# Current results on maximum zone-centre phonon frequency without LO shift and minimum direct gap for crystals that contain selenium

So far I have finished 13 crystals that contain selenium. The table shows their maximum zone-centre phonon frequency without LO shift and minimum direct gap, all calculated with PBE+D3 in CP2K.

| crystal | max. phonon at Γ, no LO shift (cm⁻¹) | minimum direct gap (eV) |
|---|---|---|
| Cd2TeSe (P3m1) | 176 | 0.2 |
| Cd3Te2Se (P3m1) | 183 | 0.3 |
| ZnSe (zinc blende) | 211 | 1.2 |
| ZnCdTeSe (P3m1) | 220 | 0.7 |
| Cd2SeS (R3m) | 259 | 0.7 |
| GaInSe2 (R3m) | 265 | 0.2 |
| Ag2Se (Pn-3m) | 277 | 1.4 |
| SnSeS (P6_3mc) | 313 | 0.9 |
| BaLi4Se2I2 (P4/mmm) | 374 | 1.4 |
| Li2Se (antifluorite) | 377 | 3.6 |
| Li4PbSe2I2 (P4/mmm) | 431 | 0.8 |
| Al4TeSeS2 (P3m1) | 466 | 1.2 |
| Al2SeS (R3m) | 477 | 2.3 |

Broadly, a crystal with a higher maximum zone-centre phonon frequency without LO shift also has a larger minimum direct gap in these results. I note an exception in Li4PbSe2I2 compared with Ag2Se: its maximum zone-centre phonon frequency without LO shift is higher (431 cm⁻¹ versus 277 cm⁻¹), while its minimum direct gap is smaller (0.8 eV versus 1.4 eV). Al2SeS comes out with the highest maximum zone-centre phonon frequency without LO shift in the table, 477 cm⁻¹, while the lowest maximum zone-centre phonon frequency without LO shift, 176 cm⁻¹, belongs to Cd2TeSe. Among the crystals that contain cadmium, 4 in all, the maximum zone-centre phonon frequency without LO shift averages 210 cm⁻¹, against 355 cm⁻¹ for the others.